### The work function and mean nearest-neighbour distance of films that contain copper

The table below lists the work function and mean nearest-neighbour distance of 6 films that contain copper, all calculated with PBEsol in the unnamed code.

| crystal | crystal structure | film | work function (eV) | mean nearest-neighbour distance (Å) |
|---|---|---|---|---|
| Cu3Au2Sn10(110) | – | 8 Å, Au at the surface | 4.2 | 2.5665 |
| Zn3Ga3CuAu2(10-10) | – | 12 Å, Cu at the surface | 4.6 | 2.5549 |
| YNiCuSi2(100) | – | 8 Å, Ni at the surface | 4.3 | 2.4069 |
| MgZnCuP2(11-20) | – | 8 Å, Cu at the surface | 4.9 | 2.3568 |
| Cu4AgAs3S4(001) | – | 11 Å, Ag at the surface | 4.5 | 2.2395 |
| BaCu2As2(100) | I4/mmm | 10.5 Å | 3.9 | 2.5573 |

Crystals whose work function is larger mostly turn out to have a smaller mean nearest-neighbour distance. One exception concerns Cu3Au2Sn10(110) and BaCu2As2(100). The work function is larger for Cu3Au2Sn10(110) (4.2 eV) than for BaCu2As2(100) (3.9 eV), while the mean nearest-neighbour distance of Cu3Au2Sn10(110), at 2.5665 Å, is larger than that of BaCu2As2(100), at 2.5573 Å. The work function is largest for MgZnCuP2(11-20), at 4.9 eV, and smallest for BaCu2As2(100), at 3.9 eV.